# Calculated transverse speed of sound and elastic constant C12 of crystals of space group R-3m

This table holds calculated transverse speed of sound and elastic constant C12 for 10 crystals of space group R-3m. The calculations were done in the unnamed code at the PBEsol level.

| crystal | transverse speed of sound (km/s) | C12 (GPa) |
|---|---|---|
| HfSi5N8 | 5.84 | 143.38 |
| TaVC2 | 4.64 | 172.21 |
| TaNbC2 | 4.43 | 172.48 |
| YHfC2 | 3.65 | 102.29 |
| AlGaCu2O4 | 3.53 | 83.21 |
| MoGeO2 | 3.41 | 113.34 |
| CuScO2 | 3.18 | 72.17 |
| Hf2Al3Rh | 3.16 | 82.45 |
| Ti3Mo2 | 2.85 | 142.37 |
| Sn8Te4SeS3 | 2.23 | 28.25 |

As a rule, the elastic constant C12 is higher where the transverse speed of sound is higher, though the rule is not strict. The tendency does not hold for AlGaCu2O4 and Ti3Mo2. With 3.53 km/s against 2.85 km/s, AlGaCu2O4 has the higher transverse speed of sound, but with 83.21 GPa against 142.37 GPa, its elastic constant C12 is lower. Of the crystals in the table, TaNbC2 has the highest elastic constant C12 (172.48 GPa) and Sn8Te4SeS3 the lowest (28.25 GPa).